Minimum optical phonon frequency, mean nearest-neighbour distance and maximum zone-centre phonon frequency without LO shift in a set of crystals with the cubic Laves structure that contain iron

This table presents the minimum optical phonon frequency, mean nearest-neighbour distance and maximum zone-centre phonon frequency without LO shift of 7 crystals with the cubic Laves structure that contain iron. The values were computed with PBEsol using VASP.

| crystal | min. optical phonon at Γ (cm⁻¹) | mean nearest-neighbour distance (Å) | max. phonon at Γ, no LO shift (cm⁻¹) |
|---|---|---|---|
| ThFe2 | 110 | 2.7094 | 254.0 |
| TaFe2 | 134 | 2.5058 | 372.5 |
| LuFe2 | 143 | 2.6213 | 294.8 |
| HfFe2 | 148 | 2.5703 | 365.8 |
| YFe2 | 151 | 2.6624 | 262.6 |
| ZrFe2 | 166 | 2.5872 | 345.9 |
| ScFe2 | 195 | 2.5576 | 344.1 |

Of all the entries, ThFe2 shows the largest mean nearest-neighbour distance (2.7094 Å) and TaFe2 the smallest (2.5058 Å). A higher maximum zone-centre phonon frequency without LO shift is usually accompanied by a smaller mean nearest-neighbour distance in this table. An exception is HfFe2 compared with ScFe2. Its maximum zone-centre phonon frequency without LO shift is higher: 365.8 cm⁻¹ versus 344.1 cm⁻¹. Its mean nearest-neighbour distance is larger: 2.5703 Å versus 2.5576 Å.